## Films that contain chlorine: calculated ionisation energy, electron affinity and band gap

The ionisation energy, electron affinity and band gap of 11 films that contain chlorine have been calculated with HSE06@PBE, using GPAW. The results are collected in the following table. The crystal structures had been relaxed with PBE before these calculations were made.

```
crystal         crystal structure    film  ionisation energy (eV)  electron affinity (eV)  band gap (eV)
RbClO3(11-20)                 R3m   6.1 Å                     7.6                   0.897            6.7
Ca2ClF3(11-20)                R3m   7.8 Å                     7.7                   1.240            6.5
K2BrCl(110)                P4/mmm  13.1 Å                     7.0                   1.301            5.7
BaCl2(010)                   Pnma   7.1 Å                     8.4                   1.853            6.5
CsTlICl(110)                 P4mm  10.5 Å                     5.5                   1.929            3.6
Na5I2Cl3(100)                C2/m  12.3 Å                     7.3                   2.713            4.6
Rb2TeCl6(111)               Fm-3m  12.2 Å                     6.8                   3.241            3.5
BiSeCl(010)                  Pnma   8.3 Å                     6.5                   3.635            2.8
Cs2SnCl6(100)               Fm-3m  11.4 Å                     8.2                   4.187            4.0
AgCl(001)               rock salt  14.0 Å                     6.7                   4.203            2.5
Tl2SnCl6(111)               Fm-3m  11.9 Å                     8.3                   4.449            3.8
```

A tendency is seen for the electron affinity to fall as the band gap rises: a larger band gap mostly goes with a smaller electron affinity. Against the trend, a larger band gap is found for Tl2SnCl6(111) than for BiSeCl(010) (3.8 eV and 2.8 eV), whereas the electron affinity of Tl2SnCl6(111) is larger: 4.449 eV, compared with 3.635 eV. The smallest band gap was calculated for AgCl(001) and the largest for RbClO3(11-20), with values of 2.5 eV and 6.7 eV respectively.